Calculations with LDA in GPAW provided the Fermi velocity and net spin moment per atom for the 13 crystals that contain iron in the following table. All calculations use structures relaxed beforehand with PBE. From the formula alone follows the mean atomic mass, so this column is not a calculated result.

\begin{tabular}{lrrrr}
\hline
crystal & structure & mean Fermi velocity (×10⁵ m/s) & mean atomic mass (u) & net moment per atom (μB) \\
\hline
FeNi & CsCl type & 2.26 & 57.3 & 1.707 \\
FeCo2Si & Heusler & 2.29 & 50.4 & 1.271 \\
FeGe & NiAs type & 2.43 & 64.2 & 0.734 \\
Fe2CoPt & P2/m & 2.56 & 91.4 & 1.831 \\
Fe2CoPd & P2/m & 2.58 & 69.3 & 1.849 \\
FePt2Ir & Heusler & 2.88 & 159.6 & 0.780 \\
FeNi & P4/nmm & 2.92 & 57.3 & 1.484 \\
FeCo2Ni & P3m1 & 2.94 & 58.1 & 1.550 \\
Fe3Co & P4/mmm & 3.05 & 56.6 & 2.282 \\
AlFe & CsCl type & 3.11 & 41.4 & 0.332 \\
FeCo2Pd & P4mm & 3.25 & 70.0 & 1.595 \\
FeRu & Cmmm & 3.50 & 78.5 & 1.522 \\
Fe2NiPt & Pmmm & 3.81 & 91.4 & 1.594 \\
\hline
\end{tabular}

No clear connection between net spin moment per atom and mean atomic mass appears in these data.